Crystals that contain sulfur: band gap and volume per atom

Calculated with PBEsol in Quantum ESPRESSO, the band gap and volume per atom of 9 crystals that contain sulfur are collected in the table below.

| crystal | structure | band gap (eV) | volume per atom (Å³) |
|---|---|---|---|
| Mg3CdSe2S2 | Cmm2 | 2.088 | 24.78 |
| La4Te2S3O | C222 | 1.211 | 27.39 |
| ZrSnSe2S2 | P-4 | 0.969 | 29.12 |
| ZnIn4P4S | R3m | 0.501 | 24.25 |
| Pb5Te4S | I4/mmm | 0.273 | 31.88 |
| ZrS | P4/nmm | 0.000 | 17.27 |
| MnCr4FeS8 | F-43m | 0.000 | 17.24 |
| Ti2SeS | P2_1/c | 0.000 | 15.70 |
| GePb2S3 | P-3m1 | 0.000 | 23.31 |

- With 31.88 Å³, Pb5Te4S has the largest volume per atom listed, while Ti2SeS has the smallest at 15.70 Å³.
- The table shows a tendency for a larger volume per atom to go along with a larger band gap.
- Not every pair follows this. For Pb5Te4S, the volume per atom is larger than for Mg3CdSe2S2 (31.88 Å³ against 24.78 Å³), but the band gap is smaller (0.273 eV against 2.088 eV).